**Calculated substitution energy, maximum gap near the Fermi level and maximum atomic spin moment of point defects in crystals that contain oxygen**

Below are 8 point defects in crystals that contain oxygen. Their substitution energy, maximum gap near the Fermi level and maximum atomic spin moment come from calculations with r2SCAN in the unnamed plane-wave code.

| crystal | crystal structure | defect | substitution energy (eV) | max. gap near the Fermi level (eV) | max. spin moment of an atom (μB) |
|---|---|---|---|---|---|
| Y2O3 | Ia-3 | Au-doped, cell of 40 atoms | 11.0 | 2.0 | 0.84 |
| LaAlO3 | R-3c | Ta-doped, cell of 40 atoms | 7.4 | 3.4 | 0.90 |
| MgSiO3 | R-3 | In-doped, cell of 40 atoms | 6.9 | 5.6 | 0.09 |
| Al2O3 | C2/m | Ge-doped, cell of 60 atoms | 6.3 | 3.2 | 0.17 |
| Ba2NbGaO6 | P4/mmm | N-doped, cell of 40 atoms | 5.5 | 1.0 | 0.42 |
| SrTiO3 | I4/mcm | Gd-doped, cell of 40 atoms | 3.8 | 2.2 | 6.64 |
| HfO2 | P4_2/nmc | Er-doped, cell of 24 atoms | 2.3 | 3.3 | 3.25 |
| Ta2O5 | C2/c | Ce-doped, cell of 42 atoms | 2.2 | 2.2 | 0.17 |

In this table, the maximum gap near the Fermi level and the maximum atomic spin moment do not seem to be related. The maximum atomic spin moment is largest for Gd-doped SrTiO3, at 6.64 μB. It is smallest for In-doped MgSiO3, at 0.09 μB.